The table below lists maximum shift of a host atom and outward shift of the neighbours for 17 point defects in crystals that contain oxygen, all calculated with MACE-MPA-0 in MACE.

```
crystal     crystal structure                                                                            defect  max. shift of a host atom (Å)  mean outward shift of neighbours (Å)
Ru3WO8                   Pmmm                                         O vacancy (site 2 of 4), cell of 23 atoms                           0.11                                  0.04
K2NbSbO6                 Pmm2                                         O vacancy (site 5 of 5), cell of 39 atoms                           0.11                                  0.11
Ba2HfTiO6                Amm2                               O vacancy (next to 1 Hf and 1 Ti), cell of 29 atoms                           0.12                                  0.05
KNbO3                    Amm2  O vacancy (site 2 of 2), −1% biaxial strain in the (100) plane, cell of 29 atoms                           0.13                                  0.10
MgZnO2                 P4/mmm                                                      Zn vacancy, cell of 31 atoms                           0.14                                  0.13
ZnO                 rock salt                                                      Zn vacancy, cell of 31 atoms                           0.15                                  0.15
ZrO2                     C2/m                                         O vacancy (site 2 of 4), cell of 35 atoms                           0.15                                  0.10
TiO2                     C2/m                                         O vacancy (site 4 of 4), cell of 35 atoms                           0.17                                  0.12
Ba2TaBiO6                 R-3                                               Bi-on-Ta antisite, cell of 40 atoms                           0.17                                  0.14
Zn2AlGa3O8               R-3m                               O vacancy (next to 3 Ga and 1 Zn), cell of 27 atoms                           0.35                                 -0.09
LuVO4                  I4_1/a                                                       O vacancy, cell of 23 atoms                           0.35                                  0.06
Na2MoO4                spinel                                                       O vacancy, cell of 27 atoms                           0.37                                  0.37
Si3GeO8                    C2                                        Si vacancy (site 2 of 2), cell of 23 atoms                           0.43                                  0.02
Na2WO4                 spinel                                                       W vacancy, cell of 55 atoms                           0.54                                 -0.54
BeTeO4                    I-4                                                       O vacancy, cell of 29 atoms                           0.55                                  0.17
Re2MoO9                  Cmmm                                                      Re vacancy, cell of 23 atoms                           0.70                                 -0.18
WO2F2                       –                                                O vacancy, sheet, cell of 19 atoms                           2.34                                  0.13
```

There's no obvious connection between outward shift of the neighbours and maximum shift of a host atom in these numbers. The 3 crystals that contain tungsten have a mean maximum shift of a host atom of 1.00 Å, the others one of 0.28 Å.